**Formation energy, density and volume per atom of crystals that contain tin**

This table contains 6 crystals that contain tin. Their formation energy, density and volume per atom were computed with AM05+SOC in VASP. Unlike the other columns, the mean atomic mass is derived directly from the formula rather than calculated.

```
crystal,formation energy (eV/atom),density (g/cm³),volume per atom (Å³),mean atomic mass (u)
SnC7 (P-43m),1.3319,5.274,7.98,25.3
MgCuSn (half-Heusler),-0.1673,5.873,19.47,68.9
MgZnSn (half-Heusler),-0.0923,5.368,21.49,69.5
MgAgSn (half-Heusler),-0.1669,6.218,22.33,83.6
Sn7C (P-43m),0.4053,5.916,29.58,105.4
MgAuSn (half-Heusler),-0.4535,8.592,21.90,113.3
```

A general tendency is observed for the density to fall as the formation energy rises. The tendency is not followed by MgAgSn and MgCuSn. Although the formation energy of MgAgSn is higher (−0.1669 eV/atom against −0.1673 eV/atom), its density is higher than that of MgCuSn (6.218 g/cm³ against 5.873 g/cm³).

Along the series MgCuSn −0.1673 eV/atom, MgAgSn −0.1669 eV/atom, MgAuSn −0.4535 eV/atom, where only one element changes down a group, the formation energy rises at some steps and falls at others. Among the crystals listed, SnC7 has the highest formation energy, at 1.3319 eV/atom, and MgAuSn the lowest, at −0.4535 eV/atom.